## Films that contain titanium and their density of states near the Fermi level, mean nearest-neighbour distance, surface energy and work function

The table below lists the density of states near the Fermi level, mean nearest-neighbour distance, surface energy and work function of 9 films that contain titanium, calculated with PBEsol in the unnamed code.

| crystal | crystal structure | film | DOS within 0.2 eV of the Fermi level (states/eV per atom) | mean nearest-neighbour distance (Å) | surface energy (J/m²) | work function (eV) |
|---|---|---|---|---|---|---|
| TiMo8(100) | I4/mmm | 9.4 Å | 0.865 | 2.5999 | 3.76 | 4.22 |
| Ti2CrN3(001) | Immm | 4.4 Å | 0.687 | 2.0236 | 3.03 | 3.56 |
| TiNbO4(100) | I-4m2 | 3.9 Å | 0.380 | 1.8657 | 0.61 | 3.97 |
| Ti2In5(100) | P4/mbm | 5.0 Å | 1.429 | 2.8518 | 1.32 | 3.92 |
| TiNbAl2Ru4(11-20) | R-3m | 4.3 Å | 0.898 | 2.4901 | 2.65 | 4.67 |
| HfTi(010) | Cm | 9.2 Å | 1.124 | 2.8328 | 1.99 | 3.29 |
| TiSe(11-20) | NiAs type | 10.1 Å | 0.803 | 2.5049 | 1.19 | 3.84 |
| TiSiGe(110) | F222 | 4.2 Å | 0.509 | 2.4952 | 1.94 | 3.86 |
| Ti4Al5Ag(110) | P4/mmm | 4.0 Å | 1.489 | 2.6668 | 1.71 | 3.95 |

Among these crystals, TiNbO4(100) has the lowest density of states near the Fermi level (0.380 states/eV per atom) and Ti4Al5Ag(110) the highest (1.489 states/eV per atom). Compare the density of states near the Fermi level and mean nearest-neighbour distance columns: a higher density of states near the Fermi level tends to go with a larger mean nearest-neighbour distance. TiSe(11-20) and TiNbAl2Ru4(11-20) break the rule: TiNbAl2Ru4(11-20) has a higher density of states near the Fermi level (0.898 states/eV per atom against 0.803 states/eV per atom) and still a smaller mean nearest-neighbour distance (2.4901 Å against 2.5049 Å).